## Calculated mean nearest-neighbour distance and surface energy for films that contain silicon

We calculated the mean nearest-neighbour distance and surface energy of 15 films that contain silicon with MACE-MPA-0, using MACE. The results are shown in the table below.

```json
[
  {"crystal": "SiO2(010)", "crystal structure": "Pna2_1", "film": "7.1 Å", "mean nearest-neighbour distance (Å)": 1.592, "surface energy (J/m²)": 1.89},
  {"crystal": "ZrSiN2O(010)", "crystal structure": "Cc", "film": "5.7 Å", "mean nearest-neighbour distance (Å)": 1.722, "surface energy (J/m²)": 1.37},
  {"crystal": "NiSi(001)", "crystal structure": "Pnma", "film": "10.9 Å", "mean nearest-neighbour distance (Å)": 2.286, "surface energy (J/m²)": 1.89},
  {"crystal": "Co2SiGe(001)", "crystal structure": "P2_1", "film": "13.4 Å", "mean nearest-neighbour distance (Å)": 2.302, "surface energy (J/m²)": 1.73},
  {"crystal": "Co2NiSi6(100)", "crystal structure": "Immm", "film": "5.7 Å", "mean nearest-neighbour distance (Å)": 2.303, "surface energy (J/m²)": 1.48},
  {"crystal": "NiPdSi4(11-20)", "crystal structure": "R-3m", "film": "3.9 Å", "mean nearest-neighbour distance (Å)": 2.319, "surface energy (J/m²)": 1.09},
  {"crystal": "ScCoSi(010)", "crystal structure": "Pnma", "film": "6.0 Å", "mean nearest-neighbour distance (Å)": 2.389, "surface energy (J/m²)": 1.97},
  {"crystal": "ThCo2Si2(100)", "crystal structure": "I4/mmm", "film": "6.0 Å", "mean nearest-neighbour distance (Å)": 2.397, "surface energy (J/m²)": 1.74},
  {"crystal": "ZrTiSi2(010)", "crystal structure": "Pmn2_1", "film": "6.7 Å", "mean nearest-neighbour distance (Å)": 2.495, "surface energy (J/m²)": 2.21},
  {"crystal": "HfSi2(001)", "crystal structure": "Cmcm", "film": "9.1 Å", "mean nearest-neighbour distance (Å)": 2.525, "surface energy (J/m²)": 1.84},
  {"crystal": "TiWSi2(100)", "crystal structure": "Imm2", "film": "9.3 Å", "mean nearest-neighbour distance (Å)": 2.530, "surface energy (J/m²)": 2.13},
  {"crystal": "HfTiSi2(010)", "crystal structure": "P2_1/m", "film": "3.7 Å", "mean nearest-neighbour distance (Å)": 2.543, "surface energy (J/m²)": 1.80},
  {"crystal": "Mo2Si3Ge(010)", "crystal structure": "Amm2", "film": "9.1 Å", "mean nearest-neighbour distance (Å)": 2.568, "surface energy (J/m²)": 1.83},
  {"crystal": "ZrHfSi2(100)", "crystal structure": "P2_1/m", "film": "10.6 Å", "mean nearest-neighbour distance (Å)": 2.601, "surface energy (J/m²)": 1.90},
  {"crystal": "Ti2SiGe3(100)", "crystal structure": "C2", "film": "4.3 Å", "mean nearest-neighbour distance (Å)": 2.623, "surface energy (J/m²)": 1.18}
]
```

It is natural to ask whether the mean nearest-neighbour distance and the surface energy are linked. For the crystals in this table, there is no clear sign that they are. Looking only at the mean nearest-neighbour distance, we could hardly tell Co2SiGe(001) (2.302 Å) from NiPdSi4(11-20) (2.319 Å). Their surface energy, however, is clearly different, with 1.73 J/m² for Co2SiGe(001) and 1.09 J/m² for NiPdSi4(11-20).